The table below covers 6 crystals that contain zinc. Its columns give the effective hole mass and band gap. None of these values was measured. They come from r2SCAN-L calculations in VASP 6.6.1. Before these calculations, the structures had been relaxed with HSE06. The mean atomic mass is not a calculated result. It follows from the formula.

```
crystal           hole mass (mₑ)  band gap (eV)  mean atomic mass (u)
Zn2GaAgS4 (Ama2)             0.5           0.61                  54.6
ZnSiP2 (P-4m2)               0.3           0.98                  38.9
Zn3Si2GeP6 (C2)              0.3           0.77                  42.6
Zn3SiGe2P6 (C2)              0.2           0.55                  46.3
ZnGeP2 (P-4m2)               0.2           0.37                  50.0
ZnInAsSe (R3m)               0.1           0.42                  83.5
```

In most cases a larger band gap goes with a larger effective hole mass. Take ZnSiP2 and Zn2GaAgS4. The band gap of ZnSiP2 is larger, 0.98 eV against 0.61 eV. But its effective hole mass is smaller, 0.3 mₑ against 0.5 mₑ. Of all crystals here, Zn2GaAgS4 has the largest effective hole mass: 0.5 mₑ. ZnInAsSe has the smallest effective hole mass: 0.1 mₑ.